What follows is a table of ionisation energy and band gap for 13 sheets that contain antimony, computed with HSE06 in VASP. All calculations start from structures already relaxed with PBE+D3(BJ).

| crystal | form | ionisation energy (eV) | band gap (eV) |
|---|---|---|---|
| Bi3SbTe6 | single layer | 5.6 | 1.35 |
| Sb2TeSeS | single layer | 5.4 | 1.06 |
| SbBrO | 2 layers | 7.3 | 2.40 |
| Sb2Te3 | turned 180°, Te over Te | 5.0 | 0.86 |
| BiSb3Te5Se | single layer | 5.2 | 1.04 |
| BiSb3Te2Se4 | 2 layers | 5.4 | 0.83 |
| Sb2Se3 | 3 layers | 5.2 | 0.34 |
| Bi3SbTe3Se3 | single layer | 5.6 | 0.92 |
| Sb2Te2O | 2 layers | 4.9 | 0.80 |
| Sb2S3 | 3 layers | 5.8 | 0.73 |
| BiSb3Te6 | 3 layers | 4.8 | 0.51 |
| Bi2Sb2Te3Se3 | single layer | 5.5 | 1.07 |
| BiSbI6 | 2 layers | 6.6 | 2.84 |

By and large, the ionisation energy is higher for crystals whose band gap is larger. BiSb3Te5Se goes against this: its band gap is larger than that of Sb2S3 (1.04 eV against 0.73 eV), yet its ionisation energy is lower, 5.2 eV against 5.8 eV. There is also a mismatch between Sb2Te2O and Sb2Se3. With 0.80 eV, Sb2Te2O has a larger band gap than Sb2Se3 at 0.34 eV, and still the ionisation energy of Sb2Te2O, 4.9 eV, is lower than the 5.2 eV found for Sb2Se3. The highest ionisation energy in the table belongs to SbBrO at 7.3 eV, and the lowest to BiSb3Te6 at 4.8 eV.